## Crystals that contain tantalum: Young's modulus, density of states near the Fermi level and density

Below are PBEsol results for 9 crystals that contain tantalum. The calculations were run in the unnamed code and give the Young's modulus, density of states near the Fermi level and density of each crystal.

```
crystal            Young's modulus (GPa)  DOS within 0.2 eV of the Fermi level (states/eV per atom)  density (g/cm³)
Ta5CoMo4 (P4/mmm)                 222.84                                                       0.70            14.11
TaWMoAs3 (P3m1)                   284.56                                                       0.52            11.69
TaAlCu (Imma)                     285.96                                                       0.52            10.62
TaWC (R3m)                        263.12                                                       0.51            16.11
Ti2TaSi2 (P4/mbm)                 295.98                                                       0.43             7.40
TaSi2 (P6_422)                    363.25                                                       0.37             9.18
TiTaWC3 (I4mm)                    536.73                                                       0.31            11.98
TaWSi2Ge2 (P4mm)                  372.01                                                       0.24            10.73
TaWCN (P3m1)                      641.99                                                       0.09            15.44
```

Of all crystals listed, TaWCN has the highest Young's modulus (641.99 GPa). Ta5CoMo4 has the lowest Young's modulus (222.84 GPa). Crystals with a higher density of states near the Fermi level tend to have a lower Young's modulus. The trend is not strict. The trend does not hold for TaAlCu and TaWC. TaAlCu has a higher density of states near the Fermi level than TaWC (0.52 states/eV per atom and 0.51 states/eV per atom). Its Young's modulus of 285.96 GPa is still higher than the 263.12 GPa of TaWC. Of the crystals listed, 3 contain carbon. These have a mean Young's modulus of 480.61 GPa, compared with 304.10 GPa for the remainder.

Calculations of this kind do not show whether all of these crystals can be made. Some of them exist only on paper.